This log entry collects the band gap, ionisation energy and electron affinity of 11 films that contain silicon, calculated at the WC level in SIESTA.

```
crystal,crystal structure,film,band gap (eV),ionisation energy (eV),electron affinity (eV)
SnSiO4(010),Cmmm,12.9 Å,1.16,7.38,6.22
Si3F(111),–,"10 Å, H-capped, F at the surface",0.83,6.59,5.76
Si3Cl(111),–,"10 Å, H-capped, Cl at the surface",0.86,5.59,4.73
Si7C(11-20),P3m1,7.3 Å,0.41,4.83,4.41
Si3Br(111),–,"10 Å, H-capped, Br at the surface",0.79,5.16,4.37
Si3N4(0001),P6_3/m,5.8 Å,2.21,6.14,3.93
Si3H(111),–,"10 Å, H-capped, H at the surface",1.05,4.83,3.78
Si3Sn(100),Pmn2_1,"6.0 Å, H-capped",1.38,4.77,3.39
SiGe(110),zinc blende,"7.9 Å, H-capped",1.25,4.57,3.31
SiGe2Sn(11-20),R3m,"4.1 Å, H-capped",1.91,4.96,3.05
Y2Si3N4O3(100),P-42_1m,3.8 Å,2.69,4.94,2.25
```

Range of ionisation energy: from 4.57 eV for SiGe(110) up to 7.38 eV for SnSiO4(010). Set side by side, electron affinity and ionisation energy mostly move in the same direction, a larger electron affinity going with a higher ionisation energy. Not every pair follows the tendency. The electron affinity of Si3Sn(100) is larger than that of Y2Si3N4O3(100) (3.39 eV versus 2.25 eV), while its ionisation energy of 4.77 eV is lower than the 4.94 eV of Y2Si3N4O3(100).